### Volumes per atom of crystals of space group P2/m: calculated values

Scope: 11 crystals of space group P2/m. Quantities: volumes per atom. Method: LDA, run in CP2K. No calculation is needed for the mean atomic mass, which follows from the formula.

```
crystal      volume per atom (Å³)  mean atomic mass (u)
Sc2GaInN4                  10.889                  41.3
Sc2AlIn3N6                 11.219                  45.4
Y2Sc2AlInN6                11.839                  41.1
Ge3SeS2                    19.363                  60.2
Cd3SeS2                    20.308                  80.1
ZrSnSe2S2                  22.982                  72.0
GeSn3Se8                   23.932                  88.4
Sn3SeS2                    23.971                  83.2
Sc4Te3Se3                  25.363                  80.0
BiSbTeSeS                  27.369                 113.9
InCuI4                     31.405                 114.3
```

As a rule, the volume per atom is larger for the crystals whose mean atomic mass is higher. Compare GeSn3Se8 and Sc4Te3Se3. The mean atomic mass is 88.4 u for GeSn3Se8 and 80.0 u for Sc4Te3Se3, and the volume per atom is 23.932 Å³ for GeSn3Se8 and 25.363 Å³ for Sc4Te3Se3. The crystal with the higher mean atomic mass thus has the smaller volume per atom, against the tendency. Averaged over the 3 crystals that contain nitrogen, the volume per atom is 11.316 Å³. Over the remaining crystals it is 24.337 Å³. The volume per atom ranges from 10.889 Å³ for Sc2GaInN4 to 31.405 Å³ for InCuI4.